Table of volume per atom and density for crystals of space group Cm

This table gives calculated volume per atom and density for 16 crystals of space group Cm. The method is PBEsol, and the program is GPAW. The column of mean atomic masses is derived from the formulas rather than computed.

<table>
<tr><th>crystal</th><th>mean atomic mass (u)</th><th>volume per atom (Å³)</th><th>density (g/cm³)</th></tr>
<tr><td>TaVCr3N5</td><td>45.79</td><td>8.606</td><td>8.836</td></tr>
<tr><td>YSc2AlN4</td><td>32.73</td><td>11.342</td><td>4.792</td></tr>
<tr><td>HfGe3O8</td><td>43.70</td><td>11.860</td><td>6.118</td></tr>
<tr><td>Zr3W3C5</td><td>80.48</td><td>12.222</td><td>10.934</td></tr>
<tr><td>Ta4Nb2N3</td><td>105.74</td><td>13.129</td><td>13.373</td></tr>
<tr><td>Co2NiRu2Si10</td><td>43.97</td><td>13.486</td><td>5.414</td></tr>
<tr><td>TaAl7CuW2</td><td>72.82</td><td>14.916</td><td>8.107</td></tr>
<tr><td>TaNbAsP</td><td>94.94</td><td>16.315</td><td>9.663</td></tr>
<tr><td>Zr2SiGe3</td><td>71.40</td><td>17.370</td><td>6.826</td></tr>
<tr><td>La2Al6AuPt</td><td>83.18</td><td>20.324</td><td>6.796</td></tr>
<tr><td>ZrHf3Pb8</td><td>190.36</td><td>24.348</td><td>12.982</td></tr>
<tr><td>AlGa3In2As6</td><td>76.28</td><td>24.606</td><td>5.148</td></tr>
<tr><td>CdPb4SeS4</td><td>114.84</td><td>24.869</td><td>7.668</td></tr>
<tr><td>Ga3InSbAs3</td><td>83.81</td><td>25.556</td><td>5.446</td></tr>
<tr><td>CdNiTe2</td><td>106.58</td><td>27.062</td><td>6.540</td></tr>
<tr><td>Ge2BiSb3Te8</td><td>124.31</td><td>29.148</td><td>7.082</td></tr>
</table>

The volume per atom ranges from 8.606 Å³ for TaVCr3N5 to 29.148 Å³ for Ge2BiSb3Te8. In general, the volume per atom is larger where the mean atomic mass is higher, though not in every case. Compare Ta4Nb2N3 with AlGa3In2As6: a higher mean atomic mass for Ta4Nb2N3 (105.74 u against 76.28 u) comes with a smaller volume per atom (13.129 Å³ against 24.606 Å³). Zr3W3C5 and Zr2SiGe3 also break the trend. The mean atomic mass of Zr3W3C5 is higher (80.48 u vs. 71.40 u), but its volume per atom is smaller (12.222 Å³ vs. 17.370 Å³). Nearly the same mean atomic mass does not mean the same volume per atom, as Ta4Nb2N3 (105.74 u, 13.129 Å³) and CdNiTe2 (106.58 u, 27.062 Å³) show. A mean volume per atom of 11.026 Å³ holds for the 3 crystals that contain nitrogen, against 20.160 Å³ for the rest. Not all of these crystals are necessarily accessible. Calculations like these cannot decide that, and some structures exist only on paper.